**Results for crystals that contain iron, net spin moments per atom**

What follows is a table of net spin moments per atom for 9 crystals that contain iron, computed with LDA in CP2K. Structures came from an earlier relaxation with rev-vdW-DF2. The column for mean atomic mass doesn't depend on the calculations at all, only on the formula.

```
crystal,net moment per atom (μB),mean atomic mass (u)
Fe2AsCl (P4mm),1.22,55.5
Fe2TeSe (P4mm),1.07,79.6
AlFeBi2O6 (Pmm2),0.50,59.7
FeS (P-62c),0.41,44.0
MnFeBr6 (R3),0.12,73.8
FeNiSeS (Pmm2),0.00,56.4
CrFeI3Br3 (R3),0.00,91.0
FeSe (Cmme),0.00,67.4
FeClO (P2/c),0.00,35.8
```

Comparing net spin moment per atom with mean atomic mass across the table, I don't see a clear pattern.